### Elemental crystals: calculated volume per atom and density

For this exercise we took 9 elemental crystals and calculated their volume per atom and density with r2SCAN, using VASP 6.6.1. The results are in the table.

\begin{tabular}{lrr}
\hline
crystal & volume per atom (Å³) & density (g/cm³) \\
\hline
Rh (P6\_3/mmc) & 13.81 & 12.37 \\
Sn (R-3m) & 28.68 & 6.87 \\
W (hcp) & 16.37 & 18.65 \\
Mo (P6\_3/mmc) & 16.44 & 9.69 \\
Hf (P6\_3/mmc) & 22.40 & 13.23 \\
Be (I4/mmm) & 7.86 & 1.90 \\
Nb (hcp) & 18.53 & 8.33 \\
Os (fcc) & 14.10 & 22.40 \\
Bi (P2/m) & 34.29 & 10.12 \\
\hline
\end{tabular}

The largest volume per atom in the table belonged to Bi, with 34.29 Å³, and the smallest to Be, with 7.86 Å³. In this set of crystals, the volume per atom told us little about the density. We saw no clear pattern between them. To get the density, we divided the mean atomic mass in u by the volume per atom in Å³ and multiplied the result by 1.6605, which gave the density in g/cm³. A close look at W and Mo was useful. Their volume per atom was almost equal, 16.37 Å³ and 16.44 Å³, yet the density was 18.65 g/cm³ for W and 9.69 g/cm³ for Mo.